### Calculated effective electron mass and mean nearest-neighbour distance of crystals that contain nitrogen

For 15 crystals that contain nitrogen, we collect here the effective electron mass and mean nearest-neighbour distance as obtained from PBEsol calculations carried out in Quantum ESPRESSO.

| crystal | electron mass (mₑ) | mean nearest-neighbour distance (Å) |
|---|---|---|
| ZrTiN2O (Cm) | 1.2 | 2.03 |
| MgTiN2 (I-42d) | 0.8 | 1.96 |
| MgTiIn2N4 (P-6m2) | 0.8 | 2.07 |
| ScBN2 (P-4m2) | 0.7 | 1.77 |
| RbN3 (P4/mmm) | 0.6 | 1.66 |
| LiH2N (I-4) | 0.5 | 1.30 |
| Sc2AlGa3PN5 (P3) | 0.4 | 1.99 |
| Zr2SN2 (P-3m1) | 0.4 | 2.26 |
| Mg4Si2GeSnN8 (P1) | 0.3 | 1.87 |
| Y3ScGaInN6 (Cm) | 0.3 | 2.27 |
| AlGa2N3 (Immm) | 0.3 | 2.07 |
| Y2AlGa3N6 (Cm) | 0.3 | 1.97 |
| Al2B2AsPN2 (P3m1) | 0.3 | 1.78 |
| Al4PN3 (Pm) | 0.2 | 1.95 |
| MgGa2GeN4 (Pmm2) | 0.2 | 1.89 |

The mean nearest-neighbour distance ranges from 1.30 Å for LiH2N to 2.27 Å for Y3ScGaInN6. There is no evident connection here between the mean nearest-neighbour distance and the effective electron mass. With mean nearest-neighbour distances of 1.96 Å and 1.97 Å, MgTiN2 and Y2AlGa3N6 are almost alike in this respect, but their effective electron masses, 0.8 mₑ and 0.3 mₑ, are clearly apart. These results do not establish that each crystal can actually be made. Some of the structures considered exist only on paper.